The table below lists the defect formation energy and maximum shift of a host atom of 16 point defects in crystals that contain phosphorus, all of which were calculated with MACE-MPA-0 in MACE 0.3.16.

```
crystal        crystal structure                                                                          defect  defect formation energy (eV)  max. shift of a host atom (Å)
Al2PN                       P3m1                                               Al interstitial, cell of 37 atoms                          1.90                           1.13
Ta2BP                       R-3m                                                C interstitial, cell of 29 atoms                          2.37                           0.77
InPS4                        I-4                                                S interstitial, cell of 31 atoms                          0.87                           0.62
GaIn3P4                    P-43m                                                O interstitial, cell of 33 atoms                         -1.60                           0.46
BaLi4P2                 I4_1/amd                                                    Ba vacancy, cell of 27 atoms                          3.53                           0.43
In3AsPN                     P3m1                                 N-on-P antisite (site 2 of 2), cell of 36 atoms                          0.90                           0.34
In6SbAsP4                     Pm                                      In vacancy (site 1 of 6), cell of 23 atoms                          2.98                           0.21
Al2Ga6AsP7                  P3m1                                      Al vacancy (next to 4 P), cell of 47 atoms                          3.75                           0.19
Al8Sb3As2P3                 P3m1                               As-on-Sb antisite (site 1 of 3), cell of 48 atoms                         -0.89                           0.18
Si2P2O                    Cmc2_1                                               Cu interstitial, cell of 31 atoms                          0.26                           0.16
GaInSbP                      R3m  Ga-on-In antisite, −0.75% biaxial strain in the (0001) plane, cell of 28 atoms                         -0.16                           0.15
NiP3                        Im-3                                                     P vacancy, cell of 31 atoms                          1.15                           0.13
Ga2AsP                      P3m1                                              Ga-on-P antisite, cell of 36 atoms                          1.52                           0.06
LaNi2P2                   I4/mmm                                                    La vacancy, cell of 24 atoms                          3.99                           0.06
TiP                     P6_3/mmc                                       P vacancy (site 2 of 2), cell of 31 atoms                          2.83                           0.05
Al3Ga2InAs2P4                 P1                               Ga-on-Al antisite (site 2 of 3), cell of 36 atoms                          0.35                           0.02
```

At the upper end of the maximum shift of a host atom values stands the Al interstitial in Al2PN with 1.13 Å, and at the lower end stands the Ga-on-Al antisite in Al3Ga2InAs2P4 with 0.02 Å. In the present set, the maximum shift of a host atom varies without any clear dependence on the defect formation energy.

All defects considered are neutral, with energies given for atoms exchanged with the pure elements.